### Films with (11-20) faces: electron affinity and band gap

Calculations with LAK in VASP gave the electron affinity and band gap shown here. The set covers 15 films with (11-20) faces. Structures come from an earlier relaxation with r2SCAN.

| crystal | crystal structure | film | electron affinity (eV) | band gap (eV) |
|---|---|---|---|---|
| HgCdTe2(11-20) | P3m1 | 9.2 Å | 3.9 | 1.45 |
| CdS(11-20) | wurtzite | 6.2 Å | 3.9 | 2.56 |
| PbS(11-20) | P6_3mc | 8.2 Å | 3.2 | 1.62 |
| Al3AsPN(11-20) | P3m1 | 7.3 Å | 3.6 | 1.91 |
| MgHg2S3(11-20) | P3m1 | 8.2 Å | 4.4 | 1.83 |
| Al2GaAs2P(11-20) | P3m1 | 7.9 Å | 3.9 | 1.74 |
| GeTe(11-20) | R3m | 8.4 Å | 4.0 | 0.76 |
| Cs2PtC2(11-20) | P-3m1 | 8.6 Å | 1.5 | 0.59 |
| RbYS2(11-20) | R-3m | 8.2 Å | 1.8 | 2.96 |
| NaInSe2(11-20) | R-3m | 9.9 Å | 3.6 | 1.68 |
| CaGaGeH(11-20) | P3m1 | 10.4 Å | 3.6 | 0.67 |
| InAlN2(11-20) | R3m | 9.9 Å | 4.0 | 1.32 |
| LaYO3(11-20) | P-3m1 | 7.5 Å | 1.2 | 3.14 |
| RbAsF6(11-20) | R-3 | 7.6 Å | 3.3 | 6.80 |
| MgCdSe2(11-20) | R-3m | 3.9 Å | 4.0 | 1.71 |

The electron affinity is largest for MgHg2S3(11-20) and smallest for LaYO3(11-20). The two values are 4.4 eV and 1.2 eV. Plotted against the band gap, the electron affinity shows no clear pattern.